### Crystals of space group P6/mmm, with calculated density of states near the Fermi level, volume per atom and density

The following 17 crystals of space group P6/mmm were calculated with PBEsol in VASP, and the table reports their density of states near the Fermi level, volume per atom and density. Of the quantities listed, the mean atomic mass is the one determined by the formula and not by the calculations.

```
crystal	mean atomic mass (u)	DOS within 0.2 eV of the Fermi level (states/eV per atom)	volume per atom (Å³)	density (g/cm³)
LuTi5	69.1	1.8	19.22	5.97
LaRu3Pb2	142.8	1.1	20.57	11.52
ZrTi2	62.3	1.1	18.59	5.57
LiRu3Si2	61.1	1.1	15.34	6.61
NdRu3Si2	83.9	0.9	16.10	8.66
LaPd2	117.2	0.6	21.70	8.97
MoP2	52.6	0.6	13.54	6.46
BaSb2	127.0	0.5	34.92	6.04
HfSi2	78.2	0.5	15.97	8.13
Al2InBi3	132.6	0.5	26.66	8.26
Mn3Ge2Pb	86.2	0.5	15.78	9.07
LaHg5	190.3	0.5	24.80	12.74
LiCd2	77.3	0.3	19.88	6.45
LaCu3Pt2	120.0	0.3	16.43	12.12
Mg2WB6	33.0	0.2	9.15	6.00
Li2Pt	69.7	0.2	13.12	8.82
CsC8	25.4	0.2	14.07	3.00
```

The volumes per atom range from 9.15 Å³ for Mg2WB6 to 34.92 Å³ for BaSb2. Crystals with a larger volume per atom tend to have a higher mean atomic mass as well, although the trend is not without exceptions. One departure concerns LuTi5 and Mn3Ge2Pb. The volume per atom is 19.22 Å³ for LuTi5 and 15.78 Å³ for Mn3Ge2Pb, while the mean atomic mass is 69.1 u and 86.2 u respectively, so the mean atomic mass of LuTi5 is lower despite the larger volume per atom.